### Density and mean nearest-neighbour distance of crystals of three elements

The values in the following table are the density and mean nearest-neighbour distance of 13 crystals of three elements. I obtained them from LDA calculations carried out in SIESTA. I did not calculate the mean atomic mass: it follows from the formula alone.

| crystal | structure | mean atomic mass (u) | density (g/cm³) | mean nearest-neighbour distance (Å) |
|---|---|---|---|---|
| Hf3SnSe8 | P-3m1 | 107.2 | 7.422 | 2.654 |
| SnCN2 | P6_3/mmc | 39.7 | 4.204 | 1.571 |
| Ge3TeSe2 | C2/c | 83.9 | 6.053 | 2.799 |
| HfPtTe4 | C2/m | 147.3 | 9.099 | 2.755 |
| CdHg4Se5 | Imm2 | 131.0 | 7.716 | 2.627 |
| PdWTe4 | P-3m1 | 133.4 | 8.867 | 2.709 |
| Si3Sn3N8 | Pm | 39.5 | 5.033 | 1.817 |
| LiAsO2 | P3m1 | 28.5 | 3.728 | 1.936 |
| Zr3C2N | I4/mmm | 52.0 | 7.034 | 2.297 |
| Cu3SbS4 | I-42m | 55.1 | 4.877 | 2.276 |
| LiNbO3 | C2/m | 29.6 | 4.322 | 1.971 |
| Ga2SbAs | R3m | 84.0 | 5.527 | 2.493 |
| Cd2PI | P3m1 | 95.7 | 5.368 | 2.569 |

I see a general tendency for the density to be higher in crystals whose mean nearest-neighbour distance is larger. Compare Ge3TeSe2 and CdHg4Se5. Although the mean nearest-neighbour distance of Ge3TeSe2 (2.799 Å) is larger than that of CdHg4Se5 (2.627 Å), the density of Ge3TeSe2 (6.053 g/cm³) is lower than that of CdHg4Se5 (7.716 g/cm³).